### Maximum zone-centre phonon frequency without LO shift, transverse speed of sound, volume per atom and bulk modulus of crystals of space group Pm-3m

Below you will find 9 crystals of space group Pm-3m, each with its maximum zone-centre phonon frequency without LO shift, transverse speed of sound, volume per atom and bulk modulus as calculated in CP2K with PBE. Volumes from PBE usually come out slightly larger than measured, so the densities are slightly too low.

<table>
<tr><th>crystal</th><th>max. phonon at Γ, no LO shift (cm⁻¹)</th><th>transverse speed of sound (km/s)</th><th>volume per atom (Å³)</th><th>bulk modulus (GPa)</th></tr>
<tr><td>Sc3AlC</td><td>447</td><td>5.16</td><td>18.31</td><td>101.7</td></tr>
<tr><td>Sc3InN</td><td>456</td><td>4.04</td><td>17.84</td><td>103.8</td></tr>
<tr><td>Sc3AlSi</td><td>468</td><td>3.95</td><td>24.60</td><td>61.2</td></tr>
<tr><td>ZrHf3N4</td><td>528</td><td>3.60</td><td>11.66</td><td>268.1</td></tr>
<tr><td>RhRu3N</td><td>361</td><td>3.55</td><td>12.81</td><td>281.2</td></tr>
<tr><td>Sc3AlGe</td><td>373</td><td>3.47</td><td>25.31</td><td>59.4</td></tr>
<tr><td>Al3RhN</td><td>573</td><td>2.86</td><td>12.35</td><td>163.3</td></tr>
<tr><td>Ca3GeAs</td><td>306</td><td>2.69</td><td>33.79</td><td>31.8</td></tr>
<tr><td>Pb4SeS3</td><td>107</td><td>2.01</td><td>27.90</td><td>50.5</td></tr>
</table>

The volume per atom and the bulk modulus mostly move in opposite directions here, with a larger volume per atom usually meaning a lower bulk modulus. An example that does not fit is RhRu3N, whose volume per atom of 12.81 Å³ is larger than the 11.66 Å³ of ZrHf3N4, while its bulk modulus, at 281.2 GPa, is higher than the 268.1 GPa of ZrHf3N4.